Computed maximum atomic spin moment and volume per atom of crystals that contain copper

Gathered in the table are 8 crystals that contain copper, together with their maximum atomic spin moment and volume per atom as calculated with VASP 6.6.1 using PBEsol. The mean atomic mass requires no calculation, since it is fixed by the formula of each crystal.

| crystal | structure | max. spin moment of an atom (μB) | mean atomic mass (u) | volume per atom (Å³) |
|---|---|---|---|---|
| FeCuP2O7 | C2 | 3.91 | 26.7 | 10.806 |
| Cu2SeSO8 | Amm2 | 0.64 | 30.5 | 11.448 |
| NbCo2Cu | P3m1 | 1.64 | 68.6 | 12.592 |
| CoCu2Ag2 | R3m | 1.66 | 80.4 | 13.454 |
| FeCo2Cu | P4/mmm | 2.62 | 59.3 | 10.816 |
| Cu2Ru | antifluorite | 1.34 | 76.1 | 15.039 |
| CoNiCuSn | F-43m | 0.41 | 75.0 | 12.801 |
| MgCuO2 | Pmn2_1 | 0.47 | 30.0 | 11.517 |

The largest volume per atom in the set belongs to Cu2Ru (15.039 Å³), and the smallest to FeCuP2O7 (10.806 Å³). In most of these crystals a higher mean atomic mass is matched by a larger volume per atom, although this holds as a tendency rather than a rule. One pair that goes against it is FeCo2Cu and MgCuO2. Although FeCo2Cu has the higher mean atomic mass, 59.3 u compared with 30.0 u, its volume per atom of 10.816 Å³ is smaller than the 11.517 Å³ of MgCuO2. Averaged over the 3 crystals that contain oxygen, the volume per atom is 11.257 Å³, while the other crystals average 12.940 Å³.